The table lists the minimum direct gaps of 8 crystals that contain phosphorus, calculated with revPBE in GPAW. These calculations start from structures relaxed with PBE. The mean atomic mass is not a calculated result but follows from the chemical formula.

| crystal | structure | mean atomic mass (u) | minimum direct gap (eV) |
|---|---|---|---|
| GaInP2 | P3m1 | 62 | 0.61 |
| Al5InP6 | Cm | 36 | 1.96 |
| InP | wurtzite | 73 | 0.61 |
| Ga4AsP3 | Cm | 56 | 1.13 |
| Ga3InAs3P | Pmm2 | 72 | 0.31 |
| GaP | wurtzite | 50 | 1.41 |
| AlInAsP | R3m | 62 | 0.69 |
| AlGaInP3 | Cm | 51 | 1.58 |

At the extremes of minimum direct gap lie Al5InP6, with 1.96 eV, and Ga3InAs3P, with 0.31 eV. A larger minimum direct gap mostly goes with a lower mean atomic mass. The trend does not hold for InP and Ga3InAs3P. Although the minimum direct gap of InP is larger (0.61 eV versus 0.31 eV), its mean atomic mass, 73 u, is higher than that of Ga3InAs3P, 72 u. A mean minimum direct gap of 1.41 eV is found for the 3 crystals that contain aluminium, against 0.81 eV for all others.